For 12 crystals of space group C2/m, the formation energy, density and band gap were calculated with HSE06 using the unnamed code, and the results are given below.

```json
[
  {"crystal": "Ni2Pt2W", "formation energy (eV/atom)": -0.19, "density (g/cm³)": 17.30, "band gap (eV)": 0.00},
  {"crystal": "Hf2Nb4C3", "formation energy (eV/atom)": -0.69, "density (g/cm³)": 9.67, "band gap (eV)": 0.00},
  {"crystal": "FeRu5Sn6", "formation energy (eV/atom)": -0.19, "density (g/cm³)": 9.11, "band gap (eV)": 0.00},
  {"crystal": "NiCuPd2Sn4", "formation energy (eV/atom)": -0.39, "density (g/cm³)": 8.88, "band gap (eV)": 0.00},
  {"crystal": "Co2NiCuSn4", "formation energy (eV/atom)": 0.08, "density (g/cm³)": 8.69, "band gap (eV)": 0.00},
  {"crystal": "SnPb3Te4", "formation energy (eV/atom)": -0.42, "density (g/cm³)": 7.64, "band gap (eV)": 0.87},
  {"crystal": "CaCu2Sn2", "formation energy (eV/atom)": -0.34, "density (g/cm³)": 6.25, "band gap (eV)": 0.00},
  {"crystal": "Ti3Pb2O8", "formation energy (eV/atom)": -2.57, "density (g/cm³)": 6.18, "band gap (eV)": 3.15},
  {"crystal": "Zn6Se5S", "formation energy (eV/atom)": -0.56, "density (g/cm³)": 6.12, "band gap (eV)": 0.00},
  {"crystal": "GaWS4", "formation energy (eV/atom)": -0.49, "density (g/cm³)": 5.47, "band gap (eV)": 0.50},
  {"crystal": "Mg6Se5S", "formation energy (eV/atom)": -1.43, "density (g/cm³)": 3.98, "band gap (eV)": 2.78},
  {"crystal": "Sc2S3", "formation energy (eV/atom)": -2.12, "density (g/cm³)": 2.90, "band gap (eV)": 2.07}
]
```

Crystals with a larger band gap tend to have a lower formation energy. An exception to this tendency is SnPb3Te4: its band gap is larger than that of Hf2Nb4C3 (0.87 eV against 0.00 eV), yet its formation energy is higher (-0.42 eV/atom against -0.69 eV/atom).

Of all entries, Co2NiCuSn4 has the highest formation energy, at 0.08 eV/atom, and Ti3Pb2O8 the lowest, at -2.57 eV/atom. A mean formation energy of -0.25 eV/atom is obtained for the 5 crystals that contain tin, compared with -1.15 eV/atom for the others.